Here are 13 gallium-doped crystals that contain silicon, each with its change in volume per atom and substitution energy as calculated by PET-OMAD-S. The calculations were run in UPET.

| crystal | crystal structure | defect | change in volume (%) | substitution energy (eV) |
|---|---|---|---|---|
| Si5Ge3 | R3m | Ga-doped, cell of 32 atoms | 0.1 | 0.204 |
| Pd4SiGe | P-6 | Ga-doped, cell of 36 atoms | 0.0 | −0.257 |
| RuSi | CsCl type | Ga-doped, cell of 32 atoms | 0.4 | 0.406 |
| Si | R-3m | Ga-doped, −2.4% biaxial strain in the (111) plane, cell of 32 atoms | 0.3 | 0.371 |
| PdPtSiGe | P2_1/m | Ga-doped, cell of 32 atoms | −0.2 | −0.432 |
| Si6GeC5 | Pmm2 | Ga-doped, cell of 48 atoms | 0.6 | 0.819 |
| CaSi2 | R-3m | Ga-doped, cell of 24 atoms | 0.5 | −0.230 |
| Si3Ge | R3 | Ga-doped, cell of 24 atoms | 0.3 | 0.359 |
| HfTi3Si8 | Amm2 | Ga-doped, cell of 36 atoms | 0.5 | 0.156 |
| SiC | P6_3mc | Ga-doped, cell of 32 atoms | 1.2 | 2.300 |
| SiGe | R3m | Ga-doped, cell of 30 atoms | 0.5 | 0.220 |
| TaSiAs | P4/nmm | Ga-doped, cell of 24 atoms | 0.5 | 0.504 |
| NiIr2RuSi8 | Cmmm | Ga-doped, cell of 24 atoms | 1.4 | 2.555 |

Of all the crystals in the table, Ga-doped NiIr2RuSi8 has the largest change in volume per atom, at 1.4 %, and Ga-doped PdPtSiGe has the smallest, at −0.2 %. Crystals with a larger change in volume per atom tend to have a higher substitution energy as well.

Compare Ga-doped CaSi2 and Ga-doped Si: the change in volume per atom is larger for Ga-doped CaSi2 (0.5 %, against 0.3 %), while the substitution energy is lower (−0.230 eV, against 0.371 eV). The 6 crystals that contain germanium have a mean change in volume per atom of 0.2 %, while the rest average 0.7 %.

These defects carry no charge, and their energies are calculated for atoms exchanged with the pure elements.